### Crystals of two elements: band gaps from calculation

The band gaps shown for these 14 crystals of two elements are calculated values, obtained with G0W0@PBE in VASP. All geometries had first been relaxed with PBE+D3(BJ), a different method from the one used here. The mean atomic mass is not a calculated result. It follows directly from the chemical formula.

| crystal | structure | band gap (eV) | mean atomic mass (u) |
|---|---|---|---|
| AuI | P4_2/ncm | 2.10 | 162 |
| AuBr | P4_2/ncm | 2.55 | 138 |
| MgI2 | CdI2 type | 5.20 | 93 |
| BaCl2 | Pnma | 7.31 | 69 |
| MgBr2 | CdI2 type | 6.61 | 61 |
| CdCl2 | CdI2 type | 5.36 | 61 |
| TeO2 | Pmc2_1 | 4.27 | 53 |
| SeS2 | C2 | 2.20 | 48 |
| GaN | P6_3mc | 2.04 | 42 |
| ZnO | P4_2/mnm | 1.87 | 41 |
| SeO2 | Pmc2_1 | 5.13 | 37 |
| MgCl2 | CdI2 type | 8.17 | 32 |
| SiS2 | CdI2 type | 2.33 | 31 |
| MgF2 | CdI2 type | 11.02 | 21 |

No other crystal in the table reaches the band gap of MgF2, 11.02 eV, and none falls below that of ZnO, 1.87 eV. In this table, band gap and mean atomic mass show no clear relation. Replacing one element, step by step, by the one below it in the same group lowers the band gap throughout: MgF2 11.02 eV, MgCl2 8.17 eV, MgBr2 6.61 eV, MgI2 5.20 eV. Among the 4 crystals that contain magnesium, the mean band gap is 7.75 eV, compared with 3.52 eV among the others.